For 9 films that contain oxygen, the mean nearest-neighbour distance, electron affinity and minimum direct gap given here were obtained from calculations with r2SCAN, performed in the unnamed code.

<table>
<tr><th>crystal</th><th>crystal structure</th><th>film</th><th>mean nearest-neighbour distance (Å)</th><th>electron affinity (eV)</th><th>minimum direct gap (eV)</th></tr>
<tr><td>SnO2(101)</td><td>rutile</td><td>13.3 Å</td><td>2.03</td><td>6.2</td><td>1.30</td></tr>
<tr><td>Si6SO11(10-11)</td><td>–</td><td>14 Å, S at the surface</td><td>1.63</td><td>5.1</td><td>1.63</td></tr>
<tr><td>Si6SeO11(10-11)</td><td>–</td><td>14 Å, Se at the surface</td><td>1.66</td><td>4.6</td><td>1.72</td></tr>
<tr><td>SrSnO3(001)</td><td>Pnma</td><td>8.6 Å</td><td>2.11</td><td>4.4</td><td>1.83</td></tr>
<tr><td>SiO2(10-11)</td><td>–</td><td>14 Å, O at the surface</td><td>1.59</td><td>4.3</td><td>2.83</td></tr>
<tr><td>Mg2ZnCdO4(11-20)</td><td>P3m1</td><td>8.3 Å</td><td>1.95</td><td>3.8</td><td>1.91</td></tr>
<tr><td>Li3AlGa2O6(010)</td><td>Cm</td><td>9.2 Å</td><td>1.78</td><td>3.8</td><td>2.48</td></tr>
<tr><td>RbReO4(001)</td><td>I4_1/a</td><td>6.5 Å</td><td>1.92</td><td>2.9</td><td>4.80</td></tr>
<tr><td>ThZrTiO6(010)</td><td>Cm</td><td>5.8 Å</td><td>1.95</td><td>2.6</td><td>3.70</td></tr>
</table>

Of all the entries, RbReO4(001) shows the largest minimum direct gap (4.80 eV), while SnO2(101) shows the smallest minimum direct gap (1.30 eV). The minimum direct gap and the electron affinity vary largely in opposite directions: a larger minimum direct gap usually coincides with a smaller electron affinity. SiO2(10-11) and Mg2ZnCdO4(11-20) do not follow the tendency. The minimum direct gap is 2.83 eV for SiO2(10-11) and 1.91 eV for Mg2ZnCdO4(11-20), so larger for SiO2(10-11), while the electron affinity of SiO2(10-11) (4.3 eV) is larger than that of Mg2ZnCdO4(11-20) (3.8 eV).